Table of volumes per atom for crystals that contain lead

The table below lists volumes per atom for 12 crystals that contain lead. These are calculated values, obtained with PBE+D3(BJ) using VASP. Keep in mind that the average atomic mass is simply worked out from the formula and involves no calculation of the crystal.

| crystal | mean atomic mass (u) | volume per atom (Å³) |
|---|---|---|
| HfPbO3 (cubic perovskite) | 86.7 | 14.08 |
| Pd3PbC (Pm-3m) | 107.7 | 15.20 |
| PbF2 (fluorite) | 81.7 | 17.60 |
| SnPbO2 (P4mm) | 89.5 | 18.64 |
| SnPb3O4 (Pmm2) | 100.5 | 19.53 |
| PbO (P4/nmm) | 111.6 | 20.19 |
| PbO (Pmmn) | 111.6 | 20.31 |
| PbS (R3m) | 119.6 | 26.12 |
| PbS (WC type) | 119.6 | 26.26 |
| PbS (P6_3mc) | 119.6 | 26.54 |
| PbS (P4/nmm) | 119.6 | 27.10 |
| PbSe (Cmcm) | 143.1 | 28.07 |

PbSe has the largest volume per atom, at 28.07 Å³, while HfPbO3 has the smallest, at 14.08 Å³. The volume per atom and the mean atomic mass broadly move together here. A larger volume per atom usually means a higher mean atomic mass, though not in every case. SnPbO2 and Pd3PbC are a case where the trend breaks. Although SnPbO2 has the larger volume per atom, at 18.64 Å³ versus 15.20 Å³, its mean atomic mass is lower, at 89.5 u versus 107.7 u. Among the crystals, 4 contain sulfur. Their average volume per atom is 26.51 Å³, against 19.20 Å³ for the rest of the table.